VASP calculations with TPSS give the density of states near the Fermi level and volume per atom listed here for 10 crystals of space group Pm-3m.

| crystal | DOS within 0.2 eV of the Fermi level (states/eV per atom) | volume per atom (Å³) |
|---|---|---|
| Sr3GaO | 1.0 | 27.207 |
| Ba3GaO | 1.0 | 31.817 |
| Ti3AlGe | 0.9 | 19.942 |
| V4CN3 | 0.8 | 8.754 |
| Ca3GaO | 0.7 | 22.099 |
| Ti3AlB | 0.6 | 15.356 |
| Ti3AlC | 0.6 | 14.466 |
| HfIn3N4 | 0.3 | 12.921 |
| Hf3TaC4 | 0.2 | 12.091 |
| YB6 | 0.1 | 9.780 |

Crystals with a larger volume per atom mostly have a higher density of states near the Fermi level as well. HfIn3N4 does not fit this trend. Its volume per atom is larger than that of V4CN3 (12.921 Å³ against 8.754 Å³), yet its density of states near the Fermi level is lower (0.3 states/eV per atom against 0.8 states/eV per atom). Averaged over the 3 crystals that contain oxygen, the density of states near the Fermi level is 0.9 states/eV per atom. The remaining crystals average 0.5 states/eV per atom.